Results for crystals that contain selenium: effective electron mass and band gap

Using VASP 6.6.1 with BEEF-vdW, I obtained the effective electron mass and band gap of 10 crystals that contain selenium, listed in the table below.

```
crystal              electron mass (mₑ)  band gap (eV)
MgCuAgSiSe4 (I-4)                   0.1           0.67
MgCu2SiSe4 (I-42m)                  0.1           0.72
Al2CuAsSe2 (I-4m2)                  0.1           0.73
MgAg2SiSe4 (I-42m)                  0.1           0.73
MgZnTeSe (Cc)                       0.1           1.67
Al4Cu2AsPSe4 (C222)                 0.2           0.90
Mg2AlAgSe4 (I-42m)                  0.2           1.81
Al2CuPSe2 (I-4m2)                   0.2           1.09
Cd2Pb2Te3Se (P3m1)                  0.2           1.10
BaYSe2F (P4/mmm)                    0.4           1.73
```

Looking at the effective electron masses and band gaps together, a larger effective electron mass is mostly accompanied by a larger band gap. The tendency does not hold for Al4Cu2AsPSe4 and MgZnTeSe. The effective electron mass of Al4Cu2AsPSe4 is larger (0.2 mₑ, against 0.1 mₑ for MgZnTeSe). Its band gap is smaller (0.90 eV, against 1.67 eV). Mg2AlAgSe4 has the largest band gap in the table, at 1.81 eV, while the smallest band gap, 0.67 eV, belongs to MgCuAgSiSe4. Of the crystals in the table, 5 contain copper. Their mean band gap is 0.82 eV, while that of the others is 1.41 eV.